**Crystals that contain oxygen, with computed formation energy, density and mean nearest-neighbour distance**

The following values of formation energy, density and mean nearest-neighbour distance were computed for 11 crystals that contain oxygen. All calculations were performed with SevenNet-l3i5 in SevenNet.

```
crystal        structure  formation energy (eV/atom)  density (g/cm³)  mean nearest-neighbour distance (Å)
Sr2AlBiO6          Fm-3m                       -2.23            6.433                                 2.13
Ba2Tl2CuO6        I4/mmm                       -1.41            7.662                                 2.15
SiO2                Ama2                       -2.80            2.097                                 1.62
RuPbO3            I4/mcm                       -0.92            9.252                                 2.13
Zr2SiGeO8           C2/m                       -2.58            5.141                                 1.89
ZrHf2Si4SnO16       Immm                       -2.65            6.229                                 1.86
ZnHgS2O8              Pm                       -1.18            4.972                                 1.60
Bi4TeSeO4           Cmmm                       -0.94            9.197                                 2.56
Rb3NbO8            I-42m                       -1.35            3.696                                 1.90
MgBe3O4             P3m1                       -2.57            2.912                                 1.66
Mg2ZnO3            P-6m2                       -2.23            3.885                                 2.03
```

The highest density in the table is found for RuPbO3, at 9.252 g/cm³, and the lowest density for SiO2, at 2.097 g/cm³. If the crystals are compared pairwise, the one with the larger mean nearest-neighbour distance mostly also has the higher density. An exception to this is found in Mg2ZnO3 and ZrHf2Si4SnO16. The mean nearest-neighbour distance of Mg2ZnO3 is larger (2.03 Å against 1.86 Å), yet its density is lower, at 3.885 g/cm³ compared with 6.229 g/cm³.